# Computed Fermi velocity and density of states near the Fermi level for crystals that contain ruthenium

For 11 crystals that contain ruthenium, the table lists Fermi velocity and density of states near the Fermi level. These are calculated values, obtained with LDA in FLEUR. I should mention that the crystal structures were relaxed beforehand with PBE, not with the method used here. Just to be clear, the mean atomic masses are not computed results but are simply derived from the formulae.

```
crystal  structure  mean Fermi velocity (×10⁵ m/s)  mean atomic mass (u)  DOS within 0.2 eV of the Fermi level (states/eV per atom)
NbIrRu2    Heusler                           2.340                   122                                                      2.037
Co3Ru         C2/m                           2.493                    69                                                      1.643
Co2Ru    CdI2 type                           3.130                    73                                                      1.544
FeRu          Cmmm                           3.413                    78                                                      1.450
ZrRu2Mo     P4/mmm                           3.065                    97                                                      1.245
RuRe         P-3m1                           5.519                   144                                                      0.787
TiRu2Mo     P4/mmm                           4.222                    86                                                      0.783
RuSi     NiAs type                           2.379                    65                                                      0.543
CoRuSi2     P4/mmm                           3.802                    54                                                      0.480
Al2CuRu     P4/mmm                           6.474                    55                                                      0.310
TiRu     CsCl type                           6.359                    74                                                      0.278
```

Broadly, the higher the density of states near the Fermi level, the lower the Fermi velocity, though the rule is not strict. The trend breaks down for FeRu and RuSi. Although FeRu has the higher density of states near the Fermi level of the two (1.450 states/eV per atom and 0.543 states/eV per atom), its Fermi velocity is higher than that of RuSi (3.413 ×10⁵ m/s and 2.379 ×10⁵ m/s). The same happens with RuRe and CoRuSi2. RuRe has the higher density of states near the Fermi level, at 0.787 states/eV per atom compared with 0.480 states/eV per atom, and yet its Fermi velocity is higher, at 5.519 ×10⁵ m/s compared with 3.802 ×10⁵ m/s for CoRuSi2. The density of states near the Fermi level ranges from 0.278 states/eV per atom for TiRu up to 2.037 states/eV per atom for NbIrRu2.